The table below lists density of states near the Fermi level, work function and mean nearest-neighbour distance for 15 films with (001) faces. All values were calculated with r2SCAN in the unnamed plane-wave code.

```
crystal        crystal structure                     film  DOS within 0.2 eV of the Fermi level (states/eV per atom)  work function (eV)  mean nearest-neighbour distance (Å)
Y(001)                       fcc                   14.9 Å                                                       2.01                 2.7                               3.5078
Zr2Ag(001)                I4/mmm                   17.9 Å                                                       0.99                 3.7                               3.0038
ZrAg(001)                 P4/nmm                    6.5 Å                                                       1.98                 3.9                               2.8819
Zr2Cu(001)                I4/mmm                   16.6 Å                                                       1.27                 3.8                               2.8326
NbPt8(001)                I4/mmm                    7.8 Å                                                       1.02                 5.3                               2.6919
Y4Ni3Si(001)                   –  11 Å, Si at the surface                                                       0.75                 3.2                               2.5993
TiCu(001)                      –  12 Å, Ti at the surface                                                       1.02                 4.2                               2.5782
AlIn2Fe4(001)                  –  10 Å, In at the surface                                                       0.62                 4.0                               2.5362
AlCo(001)                  P2_13                   11.5 Å                                                       0.92                 4.5                               2.3609
NiSi(001)                   Pnma                   14.0 Å                                                       0.38                 4.5                               2.2601
ZrN(001)               rock salt                   20.5 Å                                                       0.34                 2.1                               2.2551
Hf3CN2(001)                 Immm                    9.6 Å                                                       0.41                 2.8                               2.2098
Sr2VO4(001)               I4/mmm                   18.8 Å                                                       0.31                 2.0                               2.1068
NbB(001)                    Cmcm                    4.7 Å                                                       0.35                 3.7                               2.0640
Nb4O5(001)              P4_2/nmc                    9.6 Å                                                       0.35                 4.2                               2.0540
```

Crystals with a higher density of states near the Fermi level mostly have a larger mean nearest-neighbour distance as well. It is a tendency, not a strict rule. Compare Zr2Cu(001) with Zr2Ag(001). Zr2Cu(001) has the higher density of states near the Fermi level of the two, 1.27 states/eV per atom against 0.99 states/eV per atom. Its mean nearest-neighbour distance is still smaller, 2.8326 Å against 3.0038 Å. The largest mean nearest-neighbour distance belongs to Y(001), with 3.5078 Å. The smallest belongs to Nb4O5(001), with 2.0540 Å.